Using PBE+D4 as implemented in CP2K 2026.2, the lattice parameter a, density and Fermi velocity of 8 crystals with the rock-salt structure were calculated. The results are shown below.

| crystal | a (Å) | density (g/cm³) | mean Fermi velocity (×10⁵ m/s) |
|---|---|---|---|
| GaS | 5.20 | 4.82 | 8.9 |
| GaP | 5.10 | 5.05 | 8.4 |
| LaS | 5.84 | 5.70 | 8.4 |
| LaSb | 6.48 | 6.35 | 6.1 |
| AgF | 4.96 | 6.91 | 2.0 |
| CdTe | 6.06 | 7.17 | 5.6 |
| LaBi | 6.60 | 8.05 | 6.3 |
| AuSe | 5.43 | 11.44 | 10.9 |

At 10.9 ×10⁵ m/s, the Fermi velocity of AuSe is the highest listed here. The lowest value, 2.0 ×10⁵ m/s, is that of AgF. For the crystals listed, the density and the Fermi velocity appear to be unrelated in any clear way.